Calculations with LDA in SIESTA 5.4.2 have given us the elastic constant C11, effective electron mass and Debye temperature of 10 crystals that contain zinc, which are set out in the table below.

| crystal | structure | C11 (GPa) | electron mass (mₑ) | elastic Debye temperature (K) |
|---|---|---|---|---|
| MgZnSe2 | P3m1 | 84.97 | 0.131 | 238 |
| Zn2AlAgS4 | I-42m | 104.10 | 0.180 | 317 |
| Mg2ZnCdO4 | R-3m | 307.82 | 0.272 | 612 |
| ZnCdHgTe3 | P3m1 | 82.01 | 0.034 | 170 |
| ZnCdHgS3 | P3m1 | 103.17 | 0.082 | 196 |
| ZnSnO3 | R32 | 298.28 | 0.190 | 452 |
| ZnO | rock salt | 336.46 | 0.207 | 572 |
| Zn2HgS3 | R3m | 104.83 | 0.111 | 255 |
| Zn6TeS5 | P31m | 120.65 | 0.164 | 315 |
| Zn2SiSnP4 | I-4 | 132.89 | 0.360 | 417 |

The highest elastic constant C11 in the table belongs to ZnO (336.46 GPa), and the lowest to ZnCdHgTe3 (82.01 GPa). As the elastic constant C11 becomes higher, the Debye temperature generally becomes higher as well, though a few crystals may depart from this pattern. The comparison between ZnCdHgS3 and MgZnSe2 runs the other way. Although the elastic constant C11 of ZnCdHgS3 is higher, at 103.17 GPa against 84.97 GPa, its Debye temperature is lower, at 196 K against 238 K. The 3 crystals that contain oxygen have a mean elastic constant C11 of 314.19 GPa, against 104.66 GPa for the remaining ones.